**The lattice parameter a, Poisson's ratio and shear modulus of crystals with the rock-salt structure from calculation**

The table lists the lattice parameter a, Poisson's ratio and shear modulus of 16 crystals with the rock-salt structure, calculated with SevenNet-l3i5 in SevenNet 0.13.0.

```json
[
  {"crystal": "SiC", "a (Å)": 4.0514, "Poisson's ratio": 0.2437, "shear modulus (GPa)": 187.8},
  {"crystal": "NbC", "a (Å)": 4.5055, "Poisson's ratio": 0.2632, "shear modulus (GPa)": 167.0},
  {"crystal": "VC", "a (Å)": 4.1614, "Poisson's ratio": 0.2879, "shear modulus (GPa)": 151.2},
  {"crystal": "GaN", "a (Å)": 4.2746, "Poisson's ratio": 0.2927, "shear modulus (GPa)": 100.7},
  {"crystal": "MgO", "a (Å)": 4.2547, "Poisson's ratio": 0.2032, "shear modulus (GPa)": 99.5},
  {"crystal": "CdO", "a (Å)": 4.7865, "Poisson's ratio": 0.3511, "shear modulus (GPa)": 41.9},
  {"crystal": "ErS", "a (Å)": 5.4660, "Poisson's ratio": 0.3517, "shear modulus (GPa)": 33.4},
  {"crystal": "CdSe", "a (Å)": 5.7493, "Poisson's ratio": 0.3158, "shear modulus (GPa)": 27.1},
  {"crystal": "SrS", "a (Å)": 6.0627, "Poisson's ratio": 0.2671, "shear modulus (GPa)": 26.3},
  {"crystal": "YSe", "a (Å)": 5.7845, "Poisson's ratio": 0.3651, "shear modulus (GPa)": 23.0},
  {"crystal": "SnTe", "a (Å)": 6.4126, "Poisson's ratio": 0.2611, "shear modulus (GPa)": 22.2},
  {"crystal": "PbSe", "a (Å)": 6.2202, "Poisson's ratio": 0.2980, "shear modulus (GPa)": 21.4},
  {"crystal": "InS", "a (Å)": 5.6502, "Poisson's ratio": 0.3263, "shear modulus (GPa)": 18.6},
  {"crystal": "InSe", "a (Å)": 5.9356, "Poisson's ratio": 0.3375, "shear modulus (GPa)": 17.1},
  {"crystal": "InC", "a (Å)": 4.8420, "Poisson's ratio": 0.4382, "shear modulus (GPa)": 16.1},
  {"crystal": "NaCl", "a (Å)": 5.6912, "Poisson's ratio": 0.2645, "shear modulus (GPa)": 13.8}
]
```

SiC has the highest shear modulus in the table, at 187.8 GPa, and NaCl the lowest, at 13.8 GPa. Crystals with a higher shear modulus tend to have a smaller lattice parameter a. SrS is an exception: its shear modulus is higher than that of InC (26.3 GPa against 16.1 GPa), yet its lattice parameter a is larger (6.0627 Å against 4.8420 Å). Crystals that contain carbon, 4 in number, average 130.5 GPa in shear modulus, while the remainder average 37.1 GPa.